We calculated the formation energy and density of states near the Fermi level of 14 crystals that contain mercury with PBEsol, using GPAW. The results are shown in the table below. Unlike the other columns, the mean atomic mass needs no calculation of this kind. We can work it out from the formula alone.

| crystal | structure | formation energy (eV/atom) | mean atomic mass (u) | DOS within 0.2 eV of the Fermi level (states/eV per atom) |
|---|---|---|---|---|
| Hg4Pt | Im-3m | -0.148 | 199 | 0.21 |
| Hg5Sb | R32 | 0.088 | 187 | 0.40 |
| CdNiHg2Pb2 | R-3m | 0.099 | 164 | 0.47 |
| MgHg2 | I4/mmm | -0.218 | 142 | 0.27 |
| Zn2HgPb | F-43m | 0.243 | 135 | 0.40 |
| Hg4Se3S | Pm-3m | -0.120 | 134 | 0.50 |
| ZnHg2TeSe2 | P-3m1 | -0.173 | 125 | 0.43 |
| ZnBeHg2 | P2_1 | 0.210 | 119 | 0.28 |
| Hg2PCl | R3m | -0.159 | 117 | 0.15 |
| InHgO | Cmme | -0.169 | 110 | 0.34 |
| HgSnPbS3 | I4mm | -0.363 | 104 | 0.13 |
| Sc4HgPb | P-6m2 | -0.426 | 98 | 1.40 |
| Cs2HgGeCl6 | Amm2 | -1.353 | 75 | 0.04 |
| Ca4Li2CdHg | R-3m | -0.261 | 61 | 0.94 |

Among these crystals, the formation energy is highest for Zn2HgPb, where it reaches 0.243 eV/atom. It is lowest for Cs2HgGeCl6, at -1.353 eV/atom. There is a tendency in the table: where the mean atomic mass is higher, the formation energy is usually higher as well. It is a tendency, not a strict law, so some crystals may not follow it. We can see an exception when we compare Hg4Pt with Zn2HgPb. Hg4Pt has the higher mean atomic mass (199 u against 135 u), and yet its formation energy of -0.148 eV/atom is lower than the 0.243 eV/atom of Zn2HgPb. If we pick out the 3 crystals that contain zinc, their mean formation energy comes to 0.093 eV/atom. The others have a mean formation energy of -0.275 eV/atom.